Below, the change in volume per atom and distance to the site's neighbours of 12 point defects in crystals that contain oxygen are shown. These values were obtained from PBEsol calculations in the unnamed code.

| crystal | crystal structure | defect | change in volume (%) | mean distance to neighbours (Å) |
|---|---|---|---|---|
| KBi2SbO6 | R3 | As-doped, cell of 40 atoms | -1.541 | 1.88 |
| IrO2 | P4_2/mnm | Be-doped, cell of 24 atoms | -3.157 | 1.88 |
| HfO2 | P4_2/nmc | 25% Co | -1.535 | 1.82 |
| ZnAl2O4 | spinel | 25% Se | 3.874 | 2.15 |
| MoBi6O12 | R-3 | P-doped, cell of 38 atoms | 3.937 | 2.58 |
| TaNO | C2/m | Bi-doped, cell of 48 atoms | 1.406 | 2.19 |
| MgO | rock salt | P-doped, cell of 32 atoms | 7.135 | 2.34 |
| Ta2O5 | Pmmn | 12.5% Y | 2.205 | 2.26 |
| LaAlO3 | R-3c | 25% Ni | 0.677 | 1.93 |
| La3FeO6 | R3 | P-doped, cell of 30 atoms | 6.415 | 2.78 |
| PbO2 | Pa-3 | 12.5% Ge | -4.336 | 1.97 |
| Al2SiGeO7 | Cm | 3.57% F | 2.015 | 1.69 |

The change in volume per atom and the distance to the site's neighbours tend to rise together. A larger change in volume per atom is mostly found with a larger distance to the site's neighbours. Against this tendency, the distance to the site's neighbours of Al2SiGeO7 with 3.57% F (1.69 Å) is smaller than that of PbO2 with 12.5% Ge (1.97 Å), although Al2SiGeO7 with 3.57% F has a larger change in volume per atom (2.015 % against -4.336 %). Of all entries, the change in volume per atom of P-doped MgO is largest (7.135 %). That of PbO2 with 12.5% Ge is smallest (-4.336 %).